Calculated bulk modulus and lattice parameter a of crystals of space group Aem2

Calculations with SevenNet-l3i5 in SevenNet 0.13.0 provide the bulk modulus and lattice parameter a of 8 crystals of space group Aem2, which are set out in the table below. The column of mean atomic masses stands apart from the rest, as these values follow from the formula rather than from the calculations.

```
crystal     bulk modulus (GPa)  a (Å)  mean atomic mass (u)
Mg6BiSbAs2               38.40  9.282                  62.6
Cu2HgSnTe4               41.42  8.873                 119.6
ZnCu2GeTe4               45.28  8.588                  96.9
BaTiSnPbO6               46.75  7.830                  60.7
AlGaAg2Se4               47.83  8.495                  78.5
CdGeAs2                  48.28  8.472                  83.7
La2TeSO2                 68.67  6.058                  78.2
TaNbW2Mo2               252.89  6.438                 138.9
```

Broadly speaking, the lattice parameter a falls as the bulk modulus rises in this set, so that crystals with a higher bulk modulus mostly show a smaller lattice parameter a. AlGaAg2Se4 runs against this tendency: its bulk modulus of 47.83 GPa is higher than that of BaTiSnPbO6 (46.75 GPa), yet its lattice parameter a, 8.495 Å, is larger than the 7.830 Å found for BaTiSnPbO6. The highest bulk modulus in the table is found for TaNbW2Mo2, namely 252.89 GPa, and the lowest for Mg6BiSbAs2, namely 38.40 GPa.